**Computed net spin moment per atom outside the frozen 4f shells and formation energy of crystals of four elements**

This table collects calculated net spin moment per atom outside the frozen 4f shells and formation energy for 6 crystals of four elements. The method throughout is PBE, and the program is VASP. The mean atomic mass listed here follows from the formula alone and is not an output of the calculations.

| crystal | mean atomic mass (u) | net moment per atom, without frozen 4f (μB) | formation energy (eV/atom) |
|---|---|---|---|
| CaHoFe4Ge4 (P4/mmm) | 71.9 | 0.52 | -0.382 |
| Er3Y5Mn2Pt2 (I-4m2) | 120.5 | 0.00 | -0.392 |
| Nd3Fe6Bi2Sb3 (Pmmn) | 110.8 | 0.01 | -0.223 |
| HoMn4Ga4Co5 (I4/mcm) | 68.4 | 1.01 | -0.154 |
| TbDyNi2Sb2 (P6_3/mmc) | 113.7 | 0.00 | -0.823 |
| PrTbCr7P4 (Pmn2_1) | 60.6 | 0.00 | -0.528 |

Broadly, the net spin moment per atom outside the frozen 4f shells follows the formation energy: a higher formation energy mostly goes with a larger net spin moment per atom outside the frozen 4f shells. One exception is Nd3Fe6Bi2Sb3. Its formation energy is higher than that of CaHoFe4Ge4 (-0.223 eV/atom against -0.382 eV/atom), yet its net spin moment per atom outside the frozen 4f shells is smaller (0.01 μB against 0.52 μB).